Nitrogen vacancies in crystals that contain oxygen: defect formation energy and outward shift of the neighbours

The values in the following table are the defect formation energy and outward shift of the neighbours of 8 nitrogen vacancies in crystals that contain oxygen. I obtained them from SevenNet-l3i5 calculations carried out in SevenNet.

| crystal | crystal structure | defect | defect formation energy (eV) | mean outward shift of neighbours (Å) |
|---|---|---|---|---|
| Si2N2O | Cmc2_1 | N vacancy, cell of 29 atoms | 4.6 | -0.12 |
| Li16Nb2N8O | R-3 | N vacancy (site 1 of 2), cell of 26 atoms | 4.2 | 0.11 |
| Ti2N2O | Cmc2_1 | N vacancy, cell of 29 atoms | 3.7 | -0.05 |
| TaNO | P2_1/c | N vacancy, cell of 23 atoms | 3.1 | -0.01 |
| Li2PNO2 | Cmc2_1 | N vacancy, cell of 47 atoms | 2.9 | -0.14 |
| SiGe3N4O2 | P1 | N vacancy (site 1 of 4), cell of 29 atoms | 2.3 | -0.16 |
| NaCNO | R3m | N vacancy, cell of 31 atoms | 2.3 | -0.53 |
| PdN2O6 | – | N vacancy, sheet, cell of 35 atoms | 1.8 | -0.48 |

- Where one crystal has a larger outward shift of the neighbours than another, its defect formation energy is usually higher too.
- The tendency does not hold for the N vacancy in TaNO and the N vacancy in Si2N2O: with -0.01 Å the outward shift of the neighbours of the N vacancy in TaNO is larger than the -0.12 Å of the N vacancy in Si2N2O, while the defect formation energy of the N vacancy in TaNO, 3.1 eV, is lower than that of the N vacancy in Si2N2O, 4.6 eV.
- Of the crystals listed, the N vacancy in Li16Nb2N8O has the largest outward shift of the neighbours, 0.11 Å, and the N vacancy in NaCNO the smallest, -0.53 Å.

Each defect is neutral, and its energy is given for exchange of atoms with the pure elements.